**Bulk modulus, maximum zone-centre phonon frequency without LO shift and formation energy of crystals that contain selenium**

For 12 crystals that contain selenium, the bulk modulus, maximum zone-centre phonon frequency without LO shift and formation energy were calculated with LDA. The program used was CP2K. The table below shows the results.

\begin{tabular}{lrrrr}
\hline
crystal & structure & bulk modulus (GPa) & max. phonon at Γ, no LO shift (cm⁻¹) & formation energy (eV/atom) \\
\hline
CdSnTeSe & Pm & 45.3 & 148.70 & -0.317 \\
BiSbTeSe2 & P2/m & 45.1 & 180.50 & -0.204 \\
TlAgSe2 & I-42d & 55.1 & 187.79 & -0.139 \\
In2CuBiSe2 & I-4m2 & 54.9 & 200.33 & -0.204 \\
GeSb4Se4 & P-3m1 & 50.5 & 200.52 & -0.174 \\
Tl5CuSe8 & P-42m & 31.7 & 202.43 & -0.155 \\
ZnHgSe2 & P3m1 & 61.6 & 218.25 & -0.407 \\
ZnCd3Se4 & Pm & 58.8 & 218.28 & -0.554 \\
Hg2SeS & P3m1 & 60.0 & 254.13 & -0.227 \\
TiSnSe4 & P-3m1 & 41.0 & 276.60 & -0.706 \\
Ga4TeSeS2 & P3m1 & 33.4 & 331.12 & -0.556 \\
Al2SeS & P-6m2 & 33.9 & 486.36 & -0.844 \\
\hline
\end{tabular}

When the crystals are compared by formation energy, those with a higher formation energy mostly have a lower maximum zone-centre phonon frequency without LO shift. Compare Tl5CuSe8 and CdSnTeSe. Tl5CuSe8 has the higher formation energy, −0.155 eV/atom against −0.317 eV/atom. Its maximum zone-centre phonon frequency without LO shift, however, is higher: 202.43 cm⁻¹ against 148.70 cm⁻¹. If we take the 3 crystals that contain sulfur, their average maximum zone-centre phonon frequency without LO shift is 357.20 cm⁻¹. The remaining crystals average 203.71 cm⁻¹. Of all crystals in the table, Al2SeS has the highest maximum zone-centre phonon frequency without LO shift and CdSnTeSe the lowest.